Formation energy, band gap, density and volume per atom of crystals of space group Fm-3m

In this exercise we look at 9 crystals of space group Fm-3m. For each one, the formation energy, band gap, density and volume per atom were calculated with revTPSS, using VASP.

\begin{tabular}{lrrrr}
\hline
crystal & formation energy (eV/atom) & band gap (eV) & density (g/cm³) & volume per atom (Å³) \\
\hline
TaNbCo6 & -0.1774 & 0.000 & 11.18 & 11.65 \\
InPt7 & -0.1954 & 0.000 & 19.89 & 15.45 \\
InAg7 & -0.0434 & 0.000 & 10.51 & 17.18 \\
Cs2AlAgH6 & -0.0965 & 0.329 & 4.65 & 14.51 \\
Mg6SiTe2C & -0.3282 & 0.764 & 3.44 & 21.31 \\
Ba2ZrTiO6 & -3.2332 & 2.381 & 6.08 & 13.92 \\
Rb3SbBr6 & -1.3880 & 3.013 & 3.22 & 44.29 \\
K3SbBr6 & -1.3495 & 3.015 & 2.88 & 41.37 \\
Cs3SbBr6 & -1.4406 & 3.027 & 3.46 & 47.99 \\
\hline
\end{tabular}

Here the two properties run against each other: where the band gap is larger, the density is usually lower. An exception appears with Cs3SbBr6 and Rb3SbBr6. Although Cs3SbBr6 has the larger band gap (3.027 eV against 3.013 eV), its density of 3.46 g/cm³ is higher than the 3.22 g/cm³ of Rb3SbBr6. If we pick out the 3 crystals that contain bromine, their mean density is 3.19 g/cm³, compared with 9.29 g/cm³ for the remaining ones.